I have now computed ionisation energy, electron affinity and band gap for 6 films with (001) faces with PBE+D4, running CP2K, and the results are collected in the following table. All structures were relaxed beforehand with PBEsol, and I kept them fixed for the calculations reported here.

```
crystal      crystal structure    film  ionisation energy (eV)  electron affinity (eV)  band gap (eV)
CsCNO(001)                Pnma  11.2 Å                     5.6                    1.11           4.51
Na2S(001)                 Pnma   4.2 Å                     3.0                    1.37           1.62
KF(001)              rock salt   5.3 Å                     5.9                    0.76           5.18
SrO(001)             rock salt   7.7 Å                     3.5                    1.00           2.54
Li2HIO(001)               Pnma   6.5 Å                     6.0                    1.93           4.04
AlN(001)             rock salt  16.2 Å                     4.8                    1.25           3.58
```

I find the largest band gap for KF(001), at 5.18 eV, and the smallest band gap for Na2S(001), at 1.62 eV. On the whole, a higher ionisation energy is mostly found in the crystals whose band gap is larger. The trend fails for CsCNO(001) and Li2HIO(001). CsCNO(001) leads in band gap, 4.51 eV to 4.04 eV, and yet its ionisation energy of 5.6 eV is lower than the 6.0 eV of Li2HIO(001).